# Band gap and effective hole mass for a set of crystals of space group Cm

In the table below are the band gap and effective hole mass of 13 crystals of space group Cm. These values were not taken from elsewhere but calculated by us with r2SCAN+D3(BJ) in VASP.

| crystal | band gap (eV) | hole mass (mₑ) |
|---|---|---|
| In6Te2Se3S | 0.835 | 0.3 |
| In4TeSe2S | 0.843 | 0.3 |
| Zr3TiSe4S4 | 0.525 | 0.3 |
| InBi2SbTe6 | 0.477 | 0.4 |
| GaAlP2 | 1.978 | 0.4 |
| Ga4SeS3 | 1.849 | 0.4 |
| GaAlN2 | 3.600 | 0.6 |
| Zr2Hf3SeS9 | 1.073 | 0.8 |
| W2Mo3Se7S3 | 1.021 | 0.8 |
| NbReMoS6 | 0.574 | 0.8 |
| Mo3TeSe5 | 0.959 | 1.0 |
| Mo4TeSe4S3 | 0.672 | 1.0 |
| Mo2TeSe2S | 0.536 | 1.1 |

The band gap ranges from 0.477 eV for InBi2SbTe6 up to 3.600 eV for GaAlN2. We see no clear relation between the band gap and the effective hole mass in this table. For the rest of the table the mean band gap is 0.751 eV, whereas for the 3 crystals that contain gallium it is 2.476 eV.